Calculations with HSE06 in the unnamed code yield the mean nearest-neighbour distance and density for 12 crystals that contain nickel. These values make up the table. The column of mean atomic masses is taken from the formulas rather than computed.

<table>
<tr><th>crystal</th><th>structure</th><th>mean nearest-neighbour distance (Å)</th><th>density (g/cm³)</th><th>mean atomic mass (u)</th></tr>
<tr><td>FeCoNi4Pt3</td><td>Cm</td><td>2.571</td><td>13.161</td><td>104</td></tr>
<tr><td>Hf2Ni</td><td>I4/mcm</td><td>2.699</td><td>12.796</td><td>139</td></tr>
<tr><td>Ni2Rh7</td><td>P-31m</td><td>2.620</td><td>11.609</td><td>93</td></tr>
<tr><td>Ni2Ru2SiGe</td><td>P4mm</td><td>2.355</td><td>9.206</td><td>70</td></tr>
<tr><td>VCrNi8</td><td>P4/m</td><td>2.435</td><td>8.980</td><td>57</td></tr>
<tr><td>NiGe</td><td>CsCl type</td><td>2.536</td><td>8.682</td><td>66</td></tr>
<tr><td>In4NiPd</td><td>P4/mmm</td><td>2.694</td><td>8.365</td><td>104</td></tr>
<tr><td>Al4CoNi2Ir</td><td>Pmmm</td><td>2.484</td><td>8.184</td><td>60</td></tr>
<tr><td>Al4Ni3Pt</td><td>Cmmm</td><td>2.509</td><td>8.003</td><td>60</td></tr>
<tr><td>ZrTi3Ni4Ge4</td><td>P-43m</td><td>2.438</td><td>6.927</td><td>63</td></tr>
<tr><td>Y2ZnNiO6</td><td>R-3</td><td>1.946</td><td>6.170</td><td>40</td></tr>
<tr><td>Nb2Al3Ni</td><td>P6_3/mmc</td><td>2.560</td><td>6.126</td><td>54</td></tr>
</table>

The density ranges from 6.126 g/cm³ for Nb2Al3Ni to 13.161 g/cm³ for FeCoNi4Pt3. The density and the mean atomic mass mostly rise together in this table. VCrNi8 and ZrTi3Ni4Ge4 form an exception. The density of VCrNi8 (8.980 g/cm³) is higher than that of ZrTi3Ni4Ge4 (6.927 g/cm³). Even so, the mean atomic mass of VCrNi8 (57 u) is lower than that of ZrTi3Ni4Ge4 (63 u). Of the two crystals, ZrTi3Ni4Ge4 has the heavier atoms. It is nonetheless the less dense one. The reason is the volume per atom, which is 15.185 Å³ for ZrTi3Ni4Ge4 and 10.586 Å³ for VCrNi8. The extra room more than offsets the extra mass. The tendency also fails for Ni2Ru2SiGe and In4NiPd. The density is higher for Ni2Ru2SiGe (9.206 g/cm³) than for In4NiPd (8.365 g/cm³). The mean atomic mass, by contrast, is lower for Ni2Ru2SiGe (70 u) than for In4NiPd (104 u). The lower density of In4NiPd compared with Ni2Ru2SiGe comes from the room its atoms occupy. Its volume per atom is 20.658 Å³, against 12.633 Å³ for Ni2Ru2SiGe. This outweighs the heavier atoms of In4NiPd. For the 3 crystals that contain aluminium, the mean density is 7.438 g/cm³. It is 9.544 g/cm³ for all other crystals.

Whether each of these crystals can actually be made is not settled by such calculations. Some are known only on paper.